### Band gaps computed for a set of crystals of space group C2/c that contain oxygen

We calculated the band gaps of 7 crystals of space group C2/c that contain oxygen with HSE06@PBE. The runs were done in GPAW 26.7.0. The table below collects the results. We used structures relaxed previously with PBEsol. We list the mean atomic mass for reference. It derives from the formula, not from the calculations.

| crystal | band gap (eV) | mean atomic mass (u) |
|---|---|---|
| RbSbO2 | 3.2 | 59.8 |
| CsSbO2 | 3.4 | 71.7 |
| YNbO4 | 5.6 | 41.0 |
| MgZnGe2O6 | 4.3 | 33.1 |
| CsLuC2O6 | 6.5 | 42.8 |
| KSbO2 | 2.9 | 48.2 |
| Li2CO3 | 7.2 | 12.3 |

Li2CO3 has the largest band gap in the table, at 7.2 eV. KSbO2 has the smallest, at 2.9 eV. Crystals with a higher mean atomic mass tend to have a smaller band gap. The trend is not strict.

Compare CsSbO2 with KSbO2. The mean atomic mass is higher for CsSbO2 (71.7 u against 48.2 u). The band gap is larger for CsSbO2 (3.4 eV against 2.9 eV). We separate the 3 crystals that contain antimony from the rest. Their mean band gap is 3.2 eV, against 5.9 eV for the others. Moving one element down its group gives KSbO2 2.9 eV, RbSbO2 3.2 eV, CsSbO2 3.4 eV. The band gap increases steadily.